The following density, effective hole mass and mean nearest-neighbour distance of 11 crystals that contain germanium come from calculations I ran in the unnamed plane-wave code with r2SCAN.

```
crystal          structure  density (g/cm³)  hole mass (mₑ)  mean nearest-neighbour distance (Å)
Si2Ge3Sn                Cm             4.61            0.11                                 2.43
Si3Ge2                R-3m             3.61            0.17                                 2.38
Si7GeSn2                Cm             3.66            0.17                                 2.40
Zr4Hf2Ni3Pt3Ge6      P-4m2             9.78            0.47                                 2.59
Zr2GeO6              P-3m1             6.26            1.11                                 2.08
HfSi4GeN8               Pm             4.82            1.20                                 1.76
Si2Ge3SnN8              Pm             4.85            1.43                                 1.79
Lu2Ge2O5             P-3m1             7.39            1.57                                 2.26
HfSiGe2O8             C2/m             6.88            1.61                                 1.84
ZrGe2O6              P-31m             5.87            1.92                                 1.91
ZrHfSiGeO8            Pmmm             6.38            2.54                                 1.92
```

On the whole, the effective hole mass falls as the mean nearest-neighbour distance rises, though not for every pair. The tendency does not hold for ZrHfSiGeO8 and HfSi4GeN8. Although ZrHfSiGeO8 has the larger mean nearest-neighbour distance, 1.92 Å compared with 1.76 Å, its effective hole mass of 2.54 mₑ is larger than the 1.20 mₑ of HfSi4GeN8. Another case I noted: the mean nearest-neighbour distance of ZrGe2O6 is larger than that of Si2Ge3SnN8 (1.91 Å and 1.79 Å), while its effective hole mass, at 1.92 mₑ, is larger than the 1.43 mₑ I obtained for Si2Ge3SnN8.